### A table of Poisson's ratio and longitudinal speed of sound for crystals that contain silicon

We report the Poisson's ratio and longitudinal speed of sound of 10 crystals that contain silicon, calculated at the PBEsol level with the unnamed code.

```
crystal       structure  Poisson's ratio  longitudinal speed of sound (km/s)
PdPtSi2          Pmc2_1            0.321                                 5.3
Ti2SiC           Pmc2_1            0.225                                 8.9
ZnAu2SiSe2S2         C2            0.342                                 3.4
Si5Ge6Sn             C2            0.221                                 5.8
TaWSi4             C2/m            0.178                                 6.8
Zn4SiSnO8           I-4            0.377                                 5.5
Re2SiGe            P2_1            0.333                                 5.2
ZrHfSiB          P4/mmm            0.282                                 5.5
Mg2SiSnN4            Pc            0.280                                 7.7
Nb3Si             Pm-3n            0.298                                 6.4
```

In general, Poisson's ratio falls as longitudinal speed of sound rises in this set. This does not hold for Ti2SiC and TaWSi4: Ti2SiC has the higher longitudinal speed of sound (8.9 km/s against 6.8 km/s), but its Poisson's ratio is higher (0.225 against 0.178). The highest Poisson's ratio in the table belongs to Zn4SiSnO8 (0.377), the lowest to TaWSi4 (0.178).